# Results for crystals that contain titanium: Poisson's ratio, bulk modulus and maximum zone-centre phonon frequency without LO shift

The table below lists the Poisson's ratio, bulk modulus and maximum zone-centre phonon frequency without LO shift of 12 crystals that contain titanium, which I calculated with MACE-MPA-0 in MACE 0.3.16.

| crystal | Poisson's ratio | bulk modulus (GPa) | max. phonon at Γ, no LO shift (cm⁻¹) |
|---|---|---|---|
| HfTiN2 (C2/m) | 0.28 | 255.65 | 588 |
| HfTi2Pb3O9 (P-3m1) | 0.25 | 128.18 | 801 |
| Mg2TiB6 (C2/m) | 0.20 | 198.23 | 758 |
| TiNbN2 (P3m1) | 0.38 | 223.90 | 573 |
| Hf2Ti2NbC5 (Imm2) | 0.21 | 264.16 | 640 |
| TiTaW2 (P4/mmm) | 0.36 | 204.17 | 227 |
| Ti4Al3C6 (P6_3/mmc) | 0.24 | 226.51 | 900 |
| TiTaIr2 (P4/mmm) | 0.34 | 267.32 | 255 |
| Ti2N (rutile) | 0.27 | 206.02 | 565 |
| Ti2Al3Co (P4mm) | 0.32 | 132.89 | 373 |
| Ti2NiPtGe2 (R3m) | 0.33 | 148.72 | 252 |
| Sc2TiBiO6 (R3) | 0.34 | 136.60 | 563 |

If there is a connection between maximum zone-centre phonon frequency without LO shift and bulk modulus in these crystals, the table does not show it clearly. If we sort the table by bulk modulus, HfTi2Pb3O9 comes at one end with 128.18 GPa and TiTaIr2 at the other with 267.32 GPa. With 565 cm⁻¹ and 563 cm⁻¹, Ti2N and Sc2TiBiO6 are almost equal in maximum zone-centre phonon frequency without LO shift. Their bulk modulus, however, is 206.02 GPa and 136.60 GPa.